## Volume per atom and density across crystals with the rock-salt structure

BLYP+D3(BJ) calculations in the unnamed code gave the volume per atom and density listed here for 13 crystals with the rock-salt structure. The mean atomic mass is not a calculated result but follows from the formula.

```
crystal	volume per atom (Å³)	density (g/cm³)	mean atomic mass (u)
HfC	12.4	12.8	95.3
BiTe	33.3	8.4	168.3
SnAs	23.9	6.7	96.8
ZrC	12.8	6.7	51.6
MnSe	18.0	6.2	67.0
YSb	28.6	6.1	105.3
ScAs	19.6	5.1	59.9
SrO	17.0	5.1	51.8
MgSe	19.5	4.4	51.6
MgO	9.1	3.7	20.2
CaO	13.5	3.4	28.0
KBr	34.2	2.9	59.5
NaCl	20.8	2.3	29.2
```

Where the density is higher, the mean atomic mass is usually higher too. ZrC goes against this: its density is higher than that of ScAs (6.7 g/cm³ against 5.1 g/cm³), yet its mean atomic mass is lower (51.6 u against 59.9 u). Although the atoms of ScAs are heavier, its volume per atom of 19.6 Å³ against 12.8 Å³ for ZrC more than makes up for it, so ScAs is the less dense of the two. Down the group, the density goes up at some steps and down at others: MgO 3.7 g/cm³, CaO 3.4 g/cm³, SrO 5.1 g/cm³.